**Density, effective electron mass and mean nearest-neighbour distance of crystals that contain zinc**

For 9 crystals that contain zinc, the density, effective electron mass and mean nearest-neighbour distance were calculated with revPBE using GPAW. The results are given in the table. The mean atomic mass is not a calculated result but follows directly from the chemical formula.

| crystal | structure | mean atomic mass (u) | density (g/cm³) | electron mass (mₑ) | mean nearest-neighbour distance (Å) |
|---|---|---|---|---|---|
| Zn2TeSe | P3m1 | 84.3 | 5.1 | 0.09 | 2.5576 |
| ZnCdSe2 | P-4m2 | 83.9 | 5.1 | 0.08 | 2.5670 |
| ZnCdSeS | Pmm2 | 72.2 | 4.7 | 0.11 | 2.4842 |
| ZnIn4HgS8 | F-43m | 70.1 | 4.9 | 0.08 | 2.5590 |
| CdZnS2 | P-4m2 | 60.5 | 4.3 | 0.15 | 2.4429 |
| ZnIn2S4 | spinel | 60.5 | 4.4 | 0.11 | 2.4930 |
| MgZn2SeS2 | P3m1 | 49.7 | 3.6 | 0.17 | 2.4270 |
| LiZnAs | half-Heusler | 49.1 | 4.5 | 0.04 | 2.6106 |
| ZnSiN2 | R3m | 30.4 | 4.6 | 0.19 | 1.8017 |

A larger mean nearest-neighbour distance is mostly accompanied by a smaller effective electron mass in this table. With 0.19 mₑ, the effective electron mass of ZnSiN2 is the largest in the set. With 0.04 mₑ, that of LiZnAs is the smallest.